# Young's modulus and transverse speed of sound of crystals that contain tin

This table covers 14 crystals that contain tin. Their Young's modulus and transverse speed of sound were calculated with SevenNet-0 using SevenNet.

| crystal | Young's modulus (GPa) | transverse speed of sound (km/s) |
|---|---|---|
| ZrSiGeSnO8 (Pm) | 257.17 | 4.21 |
| SiGe2SnO8 (P2) | 265.47 | 4.16 |
| Al2SnO5 (Cmcm) | 190.50 | 3.98 |
| NbVSn2O8 (Immm) | 163.39 | 3.23 |
| Ba2RuSnO6 (P4/mmm) | 177.10 | 3.15 |
| HfZn2SnO6 (R3) | 181.86 | 3.05 |
| Si3Ge3SnC (Cm) | 68.27 | 2.40 |
| Li2CdSnS4 (I-42m) | 39.50 | 2.13 |
| TaSn2BiO6 (R-3) | 67.15 | 1.78 |
| NiAgPd4Sn2 (Pmmm) | 85.02 | 1.70 |
| NiAg2Sn (Pm) | 29.22 | 1.04 |
| BaGa3Sn2 (P-3m1) | 12.08 | 0.84 |
| InAuSn (P4/nmm) | 16.41 | 0.78 |
| MgSn3 (Cmmm) | 8.29 | 0.68 |

In this set the transverse speed of sound is highest for ZrSiGeSnO8 (4.21 km/s) and lowest for MgSn3 (0.68 km/s). The transverse speed of sound and the Young's modulus mostly rise together in this table.

NbVSn2O8 runs against this tendency: its transverse speed of sound of 3.23 km/s is higher than that of HfZn2SnO6 (3.05 km/s), yet its Young's modulus, 163.39 GPa, is lower than the 181.86 GPa of HfZn2SnO6. In the comparison of Li2CdSnS4 with NiAgPd4Sn2, too, the tendency does not hold. With 2.13 km/s, Li2CdSnS4 has the higher transverse speed of sound of the two (NiAgPd4Sn2: 1.70 km/s), yet its Young's modulus of 39.50 GPa is lower than the 85.02 GPa found for NiAgPd4Sn2. Among the 7 crystals that contain oxygen, the transverse speed of sound averages 3.37 km/s. The remaining crystals average 1.37 km/s.